# Results for crystals that contain phosphorus: band gaps

Using Elk at the LDA level, we obtain the band gaps of 10 crystals that contain phosphorus, listed in the table. The crystal structures stem from an earlier relaxation with r2SCAN. We compute the mean atomic mass from the formula rather than from the simulations.

<table>
<tr><th>crystal</th><th>structure</th><th>band gap (eV)</th><th>mean atomic mass (u)</th></tr>
<tr><td>Ga4AsP3</td><td>P-43m</td><td>1.13</td><td>55.84</td></tr>
<tr><td>Al3AsP2</td><td>Imm2</td><td>1.36</td><td>36.30</td></tr>
<tr><td>B2PN</td><td>P3m1</td><td>0.36</td><td>16.65</td></tr>
<tr><td>LiCd2P2</td><td>I4/mmm</td><td>0.00</td><td>58.74</td></tr>
<tr><td>AlInSbP</td><td>Pmm2</td><td>0.16</td><td>73.63</td></tr>
<tr><td>Al7InP8</td><td>P-3m1</td><td>0.00</td><td>34.47</td></tr>
<tr><td>Ga4Sb3P</td><td>P-43m</td><td>0.00</td><td>84.39</td></tr>
<tr><td>Al2PN</td><td>P3m1</td><td>0.00</td><td>24.74</td></tr>
<tr><td>Cd3P2</td><td>P-3m1</td><td>0.00</td><td>79.84</td></tr>
<tr><td>Ba3P2S8</td><td>P-3m1</td><td>1.84</td><td>56.19</td></tr>
</table>

For these crystals, knowing the mean atomic mass tells us little about the band gap.